## Crystals that contain bismuth and their elastic constant C12, elastic constant C44 and minimum optical phonon frequency

The table below covers 13 crystals that contain bismuth. The elastic constant C12, elastic constant C44 and minimum optical phonon frequency in it were calculated with MACE-MPA-0, using MACE.

```
crystal    structure  C12 (GPa)  C44 (GPa)  min. optical phonon at Γ (cm⁻¹)
Ca4BiSbO        I4mm       26.0      29.28                            65.87
Y2Mg3Bi4       P-43m       32.0       1.57                            29.19
Bi2SbTe2S      P-3m1       42.0      36.52                            38.50
YBiO4       I4_1/amd       52.9      34.40                            11.23
LiHf2BiO6         R3       75.8      10.64                            61.33
Pd4Bi3Sb       P-6m2       81.2      33.38                            42.05
BaBiAsO6        P312       94.6      27.31                            77.67
AlFeBi2O6         R3      106.3      41.17                            76.99
TiAlBi2O6         R3      121.5      40.04                            72.37
In3BiO6           R3      124.0      52.12                            99.06
AlFe2BiO6         R3      128.8      54.91                           105.13
ScTi2BiO6         R3      133.8      44.47                            80.43
AgPt2BiO4     I4/mmm      140.6      24.09                            24.59
```

Among these crystals, AlFe2BiO6 has the highest elastic constant C44, 54.91 GPa, while Y2Mg3Bi4 has the lowest, 1.57 GPa. Now compare minimum optical phonon frequency with elastic constant C44: crystals with a higher minimum optical phonon frequency mostly have a higher elastic constant C44 too.

Not every crystal fits, though. LiHf2BiO6 has a minimum optical phonon frequency of 61.33 cm⁻¹ against 11.23 cm⁻¹ for YBiO4, but its elastic constant C44, at 10.64 GPa, is lower than the 34.40 GPa of YBiO4. Averaged over the 3 crystals that contain aluminium, the elastic constant C44 is 45.37 GPa, while the others come to 29.38 GPa.